### Minimum direct gap and ionisation energy across films that contain aluminium

This brief covers 13 films that contain aluminium. For each, it gives minimum direct gap and ionisation energy. The values come from PBEsol calculations run in VASP 6.6.1.

```json
[
  {"crystal": "Li2AlAuAs2(11-20)", "crystal structure": "R3m", "film": "4.3 Å", "minimum direct gap (eV)": 1.8, "ionisation energy (eV)": 4.62},
  {"crystal": "Al2BiAs(11-20)", "crystal structure": "R3m", "film": "8.5 Å", "minimum direct gap (eV)": 1.0, "ionisation energy (eV)": 4.72},
  {"crystal": "Al4GaSb5(010)", "crystal structure": "Imm2", "film": "10.9 Å", "minimum direct gap (eV)": 1.1, "ionisation energy (eV)": 4.77},
  {"crystal": "AlIn2Sb2As(11-20)", "crystal structure": "P3m1", "film": "8.9 Å", "minimum direct gap (eV)": 0.9, "ionisation energy (eV)": 4.83},
  {"crystal": "Al2In3Sb4As(11-20)", "crystal structure": "R3m", "film": "6.7 Å", "minimum direct gap (eV)": 0.3, "ionisation energy (eV)": 4.85},
  {"crystal": "Al2In3SbP4(010)", "crystal structure": "Cm", "film": "4.1 Å", "minimum direct gap (eV)": 1.6, "ionisation energy (eV)": 5.52},
  {"crystal": "Al2InP3(11-20)", "crystal structure": "P3m1", "film": "5.9 Å", "minimum direct gap (eV)": 0.6, "ionisation energy (eV)": 5.55},
  {"crystal": "Al4SbAs2P(010)", "crystal structure": "Cm", "film": "4.1 Å", "minimum direct gap (eV)": 2.0, "ionisation energy (eV)": 5.59},
  {"crystal": "InAlN2(010)", "crystal structure": "Pna2_1", "film": "13.3 Å", "minimum direct gap (eV)": 1.3, "ionisation energy (eV)": 5.62},
  {"crystal": "Al2GaP2N(11-20)", "crystal structure": "P3m1", "film": "3.6 Å", "minimum direct gap (eV)": 1.8, "ionisation energy (eV)": 5.67},
  {"crystal": "MgAlGaO4(11-20)", "crystal structure": "R3m", "film": "6.3 Å", "minimum direct gap (eV)": 2.6, "ionisation energy (eV)": 6.18},
  {"crystal": "LaAlO3(11-20)", "crystal structure": "R-3c", "film": "8.0 Å", "minimum direct gap (eV)": 3.9, "ionisation energy (eV)": 6.23},
  {"crystal": "LiAlF4(110)", "crystal structure": "P-43m", "film": "11.7 Å", "minimum direct gap (eV)": 6.6, "ionisation energy (eV)": 9.72}
]
```

No crystal here exceeds LiAlF4(110) in ionisation energy, at 9.72 eV. None falls below Li2AlAuAs2(11-20), at 4.62 eV. The trend is positive. A higher ionisation energy usually comes with a larger minimum direct gap. Al2InP3(11-20) goes against this trend. Its ionisation energy is higher than that of Li2AlAuAs2(11-20), 5.55 eV against 4.62 eV. Yet its minimum direct gap is smaller, 0.6 eV against 1.8 eV. Another departure involves Al2In3Sb4As(11-20) and Al2BiAs(11-20). With 4.85 eV, Al2In3Sb4As(11-20) exceeds the 4.72 eV of Al2BiAs(11-20) in ionisation energy. The minimum direct gap of Al2In3Sb4As(11-20) still does not follow. At 0.3 eV, it is smaller than the 1.0 eV of Al2BiAs(11-20). Mean ionisation energy: 4.92 eV for the 5 crystals that contain arsenic, 6.16 eV for all others.